**Computed maximum shift of a host atom and outward shift of the neighbours for a set of selenium vacancies**

Calculations with PET-OMat-S, carried out in UPET 0.3.1, gave the maximum shift of a host atom and outward shift of the neighbours of 19 selenium vacancies shown in the table.

```
crystal      crystal structure                                                                defect  max. shift of a host atom (Å)  mean outward shift of neighbours (Å)
Zn2Cd3Se2S3                R3m                  Se vacancy (next to 3 Cd and 1 Zn), cell of 29 atoms                          0.557                                -0.326
MgCdSeS                   P3m1                                          Se vacancy, cell of 35 atoms                          0.984                                -0.259
Zn3CdSe2S2                P3m1                  Se vacancy (next to 3 Cd and 1 Zn), cell of 31 atoms                          0.549                                -0.256
GaSe                         –                                   Se vacancy, sheet, cell of 35 atoms                          0.293                                -0.254
MgZn4Te2Se3                 Cm                  Se vacancy (next to 2 Mg and 2 Zn), cell of 29 atoms                          1.100                                -0.247
Ga8Se7S                      –                     Se vacancy (site 1 of 3), sheet, cell of 31 atoms                          0.540                                -0.133
ZnSe                  wurtzite  Se vacancy, +2% biaxial strain in the (0001) plane, cell of 35 atoms                          0.912                                -0.092
Pb3SeS2                 I4/mmm                                          Se vacancy, cell of 29 atoms                          0.151                                -0.084
Sn3PbSe4                 Pm-3m                           Se vacancy (next to 6 Sn), cell of 31 atoms                          0.070                                -0.070
Mg3HgSeS3                   Pm                                          Se vacancy, cell of 31 atoms                          1.042                                -0.054
In4AgSbSe8                 R3m                  Se vacancy (next to 3 In and 1 Sb), cell of 27 atoms                          0.626                                -0.037
Zn2TeSe                   P3m1                            Se vacancy (site 1 of 3), cell of 35 atoms                          1.039                                -0.003
Bi2SeO2                 I4/mmm                                          Se vacancy, cell of 24 atoms                          0.083                                 0.018
Cd3Te2Se                    C2                                          Se vacancy, cell of 23 atoms                          1.210                                 0.044
Zn2Cd3HgSe6               P3m1                            Se vacancy (site 3 of 6), cell of 35 atoms                          1.719                                 0.072
Sn3Se5S                      –                     Se vacancy (site 1 of 5), sheet, cell of 26 atoms                          0.555                                 0.131
NiTeSe                    P3m1                                          Se vacancy, cell of 26 atoms                          0.222                                 0.188
ZrSnSe2S2                    –                                   Se vacancy, sheet, cell of 35 atoms                          0.433                                 0.354
GaAuGeSe4                  I-4                                          Se vacancy, cell of 34 atoms                          1.163                                 0.422
```

The outward shift of the neighbours was largest for the Se vacancy in GaAuGeSe4 (0.422 Å) and smallest for the Se vacancy in Zn2Cd3Se2S3 (-0.326 Å). No clear relation between the maximum shift of a host atom and the outward shift of the neighbours was found in this table. Grouping the crystals showed that the 3 that contain tin had an average outward shift of the neighbours of 0.138 Å, while the remaining ones had an average of -0.063 Å.